Each row is one of 8 crystals of space group Pm-3m that contain carbon, with its calculated lattice parameter a, elastic constant C44 and Young's modulus. The method was PBEsol, and the program was VASP.

```
crystal,a (Å),C44 (GPa),Young's modulus (GPa)
Y3SnC,4.833,60.0,161.4
Ni3AgC,3.781,47.6,181.2
Sc3TlC,4.503,83.1,205.9
Zr3TaC4,4.606,173.5,465.4
Y3TlC,4.860,63.3,159.7
La3TlC,5.162,34.4,91.2
Fe3SnC,3.787,131.9,386.3
La3PbC,5.167,36.6,103.3
```

La3PbC has the largest lattice parameter a in the table, 5.167 Å. Ni3AgC has the smallest lattice parameter a, 3.781 Å. Where the Young's modulus is higher, the lattice parameter a is mostly smaller. One exception is Zr3TaC4. Its Young's modulus is higher than that of Ni3AgC, 465.4 GPa against 181.2 GPa. Yet its lattice parameter a is larger, 4.606 Å against 3.781 Å.